Bulk modulus, elastic constant C13, estimated Vickers hardness and Poisson's ratio of crystals of four elements

The table below contains 8 crystals of four elements. For each of them it gives the bulk modulus, elastic constant C13, estimated Vickers hardness and Poisson's ratio, which were calculated with PBEsol using Quantum ESPRESSO.

| crystal | structure | bulk modulus (GPa) | C13 (GPa) | estimated Vickers hardness (GPa) | Poisson's ratio |
|---|---|---|---|---|---|
| AlB2AsP2 | P3m1 | 107.7 | 98 | 7.51 | 0.2999 |
| Ga2InSb2P | I-4m2 | 55.8 | 42 | 4.21 | 0.2858 |
| GaIn2AsP2 | P3m1 | 66.4 | 38 | 5.03 | 0.2853 |
| AlGaIn2Sb4 | P-42m | 46.1 | 35 | 3.58 | 0.2801 |
| Al2GaSbP2 | I-4m2 | 72.8 | 54 | 5.99 | 0.2695 |
| AlGaSbP | P3m1 | 66.6 | 31 | 5.57 | 0.2661 |
| Al2BSb2As | I-4m2 | 71.8 | 51 | 6.14 | 0.2618 |
| Ga3BP2N2 | P-4m2 | 146.4 | 105 | 13.87 | 0.2406 |

The highest bulk modulus in the table belongs to Ga3BP2N2, at 146.4 GPa. The lowest belongs to AlGaIn2Sb4, at 46.1 GPa. Crystals with a higher bulk modulus mostly have a higher estimated Vickers hardness as well, though not in every case. Not every pair follows the trend. Al2GaSbP2, whose bulk modulus is higher than that of Al2BSb2As (72.8 GPa versus 71.8 GPa), has an estimated Vickers hardness of 5.99 GPa, which is lower than the 6.14 GPa found for Al2BSb2As. Averaged over the 3 crystals that contain boron, the bulk modulus is 108.6 GPa. For the remaining crystals the mean is 61.5 GPa. Some of these crystals exist only on paper, and calculations of this kind do not show which of them can be made.